All values of maximum shift of a host atom, outward shift of the neighbours and defect formation energy in this table come from PET-OMat-S calculations performed with UPET on 16 niobium vacancies.

```
crystal      crystal structure                                                      defect  max. shift of a host atom (Å)  mean outward shift of neighbours (Å)  defect formation energy (eV)
NbCu3S4                  P-43m                                Nb vacancy, cell of 31 atoms                           0.18                                −0.181                         5.709
ZrNb3C4                   R-3m                  Nb vacancy (site 1 of 2), cell of 31 atoms                           0.07                                 0.044                         5.311
Nb2PdSe3S3                   –  Nb vacancy (next to 4 S and 3 Se), sheet, cell of 26 atoms                           1.55                                 0.040                         5.074
HfTaNbC3                  Imm2                                Nb vacancy, cell of 29 atoms                           0.08                                 0.056                         4.803
Nb5C2N3                     Cm                  Nb vacancy (site 5 of 5), cell of 29 atoms                           0.19                                 0.165                         4.705
TiNbC                     P3m1                                Nb vacancy, cell of 26 atoms                           0.08                                 0.078                         4.203
NbC                  rock salt                                Nb vacancy, cell of 53 atoms                           0.06                                 0.014                         3.890
ZrNbCN                     R3m                                Nb vacancy, cell of 27 atoms                           0.12                                 0.076                         3.343
NbAlMoC                  P-6m2                                Nb vacancy, cell of 31 atoms                           0.07                                −0.051                         3.113
NbPS                      Immm                                Nb vacancy, cell of 29 atoms                           0.10                                −0.008                         3.109
Ti2NbCN2                  P3m1                                Nb vacancy, cell of 23 atoms                           0.10                                 0.026                         2.963
Nb4CoP                  P4/mcc                                Nb vacancy, cell of 23 atoms                           0.13                                −0.009                         2.857
Nb12Al3In                 Pmmm                  Nb vacancy (site 4 of 5), cell of 31 atoms                           0.11                                −0.016                         2.013
Zr2Nb3SiCN3                 Cm                  Nb vacancy (6-fold site), cell of 29 atoms                           1.25                                 0.256                         1.900
TaNb3N4                   Pmm2                  Nb vacancy (site 3 of 3), cell of 31 atoms                           0.08                                 0.065                         1.323
HfTaNb4N6                 Amm2                  Nb vacancy (site 2 of 4), cell of 23 atoms                           0.08                                 0.067                         1.219
```

Comparing the outward shift of the neighbours with the defect formation energy across the table reveals no systematic trend. Among these crystals, the Nb vacancy in NbCu3S4 has the highest defect formation energy, 5.709 eV, and the Nb vacancy in HfTaNb4N6 the lowest defect formation energy, 1.219 eV. Averaged over the 6 entries that contain nitrogen, the defect formation energy is 2.575 eV, whereas the remaining crystals average 4.008 eV.